Computed values for crystals of space group I4/mmm: elastic constant C13, Young's modulus and volume per atom

Using PET-OMat-S as implemented in UPET, the elastic constant C13, Young's modulus and volume per atom were computed for 10 crystals of space group I4/mmm. The table summarizes these values.

| crystal | C13 (GPa) | Young's modulus (GPa) | volume per atom (Å³) |
|---|---|---|---|
| AlPb2 | 26.7 | 14.63 | 27.9 |
| Na5Sr2Bi3 | 11.5 | 24.77 | 36.3 |
| YScSn | 38.3 | 91.75 | 26.7 |
| Pa | 19.9 | 93.89 | 24.7 |
| Ba2Cu3As2O2 | 45.6 | 95.02 | 18.7 |
| Ag5Pd3 | 104.0 | 95.99 | 16.8 |
| AlCu8 | 119.9 | 132.51 | 12.1 |
| Co2NiMo2 | 179.3 | 165.51 | 12.8 |
| Al4Co2CuRu | 136.9 | 224.71 | 12.5 |
| Zr2HfN3 | 117.5 | 331.06 | 12.0 |

The largest volume per atom in the table belongs to Na5Sr2Bi3 (36.3 Å³), while Zr2HfN3 has the smallest (12.0 Å³). A larger volume per atom usually goes together with a lower Young's modulus in this table. The comparison of Na5Sr2Bi3 with AlPb2 runs against this pattern. Although Na5Sr2Bi3 has a larger volume per atom (36.3 Å³ versus 27.9 Å³), its Young's modulus of 24.77 GPa is higher than that of AlPb2 (14.63 GPa). If the table is divided into the 3 crystals that contain copper and the others, the mean volume per atom of the two groups is 14.4 Å³ and 22.5 Å³ respectively.